## Formation energy, elastic constant C13, elastic constant C33 and shear modulus of crystals that contain silicon

The table below holds formation energy, elastic constant C13, elastic constant C33 and shear modulus for 14 crystals that contain silicon. All values were calculated with PET-MAD-S 1.6+D3(BJ) using UPET 0.3.1.

| crystal | formation energy (eV/atom) | C13 (GPa) | C33 (GPa) | shear modulus (GPa) |
|---|---|---|---|---|
| Si3Sn3N8 (P-6) | -0.5009 | 56 | 361.38 | 67.35 |
| ZrSiC2 (P6_3mc) | -0.1126 | 116 | 274.38 | 71.17 |
| Si4SnC5 (R3m) | -0.0242 | 62 | 483.98 | 149.74 |
| Ti2Pt2SiGe (P-4m2) | -1.0009 | 139 | 240.00 | 69.57 |
| SiSnSe3S (P3m1) | -0.3993 | 10 | 32.51 | 20.25 |
| SiGe5N8 (R-3m) | -0.3291 | 83 | 579.81 | 185.17 |
| CdCu2SiSe4 (I-42m) | -0.4595 | 56 | 79.08 | 23.54 |
| SiSnC2 (P3m1) | 0.3552 | 64 | 433.06 | 119.96 |
| Zr3Si3N8 (P-6) | -1.3262 | 59 | 322.96 | 37.91 |
| SiSnC2 (R3m) | 0.3421 | 67 | 428.58 | 120.53 |
| CdSiAs2 (I-42d) | -0.1936 | 53 | 85.24 | 34.22 |
| Ru4Si3Ge (R3) | -0.5885 | 105 | 289.76 | 73.50 |
| Ti2PdPtSiGe (P-4m2) | -0.8247 | 128 | 219.43 | 64.44 |
| Zn3Si2GeN6 (P31m) | -0.5666 | 85 | 395.38 | 100.56 |

Where the shear modulus is higher, the elastic constant C33 is mostly higher too. Ti2Pt2SiGe vs Zr3Si3N8: the shear modulus of Ti2Pt2SiGe is higher (69.57 GPa vs 37.91 GPa), its elastic constant C33 lower (240.00 GPa vs 322.96 GPa). Contrary to the trend. The highest shear modulus belongs to SiGe5N8 (185.17 GPa) and the lowest to SiSnSe3S (20.25 GPa). Crystals that contain carbon: 4, mean shear modulus 115.35 GPa. All others: mean 67.65 GPa. Caveat: some of these crystals exist only on paper, and calculations of this kind do not show which of them can be made.